### Fermi velocity and density of states near the Fermi level of crystals that contain antimony

We calculated the Fermi velocity and density of states near the Fermi level of 10 crystals that contain antimony with PBEsol, running the calculations in GPAW. The table gathers the results. The geometry of each crystal comes from an earlier relaxation with PBE, a separate method. One column needs no calculation at all: the mean atomic mass comes straight from the formula.

| crystal | mean Fermi velocity (×10⁵ m/s) | mean atomic mass (u) | DOS within 0.2 eV of the Fermi level (states/eV per atom) |
|---|---|---|---|
| NbCdSb2 (P3m1) | 2.417 | 112.21 | 0.93 |
| MnPdSb (half-Heusler) | 7.425 | 94.37 | 0.31 |
| ZnGeSbP (Pmm2) | 3.578 | 72.69 | 0.18 |
| HgSbSe2 (P3m1) | 2.642 | 120.07 | 0.63 |
| B2SbN (Cm) | 6.747 | 39.35 | 0.27 |
| Mn2PbSb (P-6m2) | 4.723 | 109.71 | 0.56 |
| InNi2Sb (Immm) | 4.777 | 88.49 | 0.56 |
| MnCoSb (half-Heusler) | 3.285 | 78.54 | 0.58 |
| ScSb (rock salt) | 6.509 | 83.36 | 0.19 |
| TaCdSb2 (P3m1) | 1.666 | 134.22 | 0.88 |

In this table, Fermi velocity and density of states near the Fermi level tend to pull against each other, with a higher Fermi velocity in most cases pairing with a lower density of states near the Fermi level. MnPdSb and ZnGeSbP run against this tendency. MnPdSb has the higher Fermi velocity of the two (7.425 ×10⁵ m/s and 3.578 ×10⁵ m/s), while its density of states near the Fermi level is higher (0.31 states/eV per atom and 0.18 states/eV per atom).